For 15 crystals of space group Fm-3m, the density, volume per atom and formation energy were determined by calculation. The method was SevenNet-0+D3(BJ) and the code was SevenNet 0.13.0. The mean atomic mass listed in the table is obtained from the composition alone and not from the calculations.

```
crystal     density (g/cm³)  volume per atom (Å³)  formation energy (eV/atom)  mean atomic mass (u)
K2TaNbO6                5.7                 13.01                      −2.652                    45
Ba2ZrTiO6               6.1                 13.94                      −3.291                    51
Sr2ZrSnO6               5.7                 14.09                      −2.855                    48
SrCaTi2O6               4.5                 11.78                      −3.242                    32
Ba2ZrHfO6               7.1                 14.87                      −3.436                    64
Ba2YNbO6                5.9                 15.44                      −3.163                    55
Cs2AlInCl6              3.4                 30.69                      −1.801                    62
NaLaTi2O6               5.0                 11.65                      −3.117                    35
Sr2ZrPbO6               6.3                 14.97                      −2.529                    57
Sr2ZrHfO6               6.3                 14.27                      −3.397                    54
Rb2PtI6                 5.5                 38.04                      −1.115                   125
Mg2OsH6                 5.6                  8.01                      −0.432                    27
Ba2TaAsO6               7.2                 14.43                      −2.550                    63
Na2PdF6                 3.6                 13.70                      −1.910                    30
Cs2PtI6                 5.6                 40.33                      −1.152                   136
```

A larger volume per atom is, for the most part, accompanied by a higher mean atomic mass. Ba2YNbO6 and Ba2TaAsO6 run counter to this tendency. The volume per atom of Ba2YNbO6 (15.44 Å³) exceeds that of Ba2TaAsO6 (14.43 Å³), whereas the mean atomic mass of Ba2YNbO6 (55 u) is lower than that of Ba2TaAsO6 (63 u). Averaged over the 10 crystals that contain oxygen, the volume per atom is 13.84 Å³. For the other crystals the mean is 26.15 Å³. The volume per atom is largest for Cs2PtI6, at 40.33 Å³, and smallest for Mg2OsH6, at 8.01 Å³.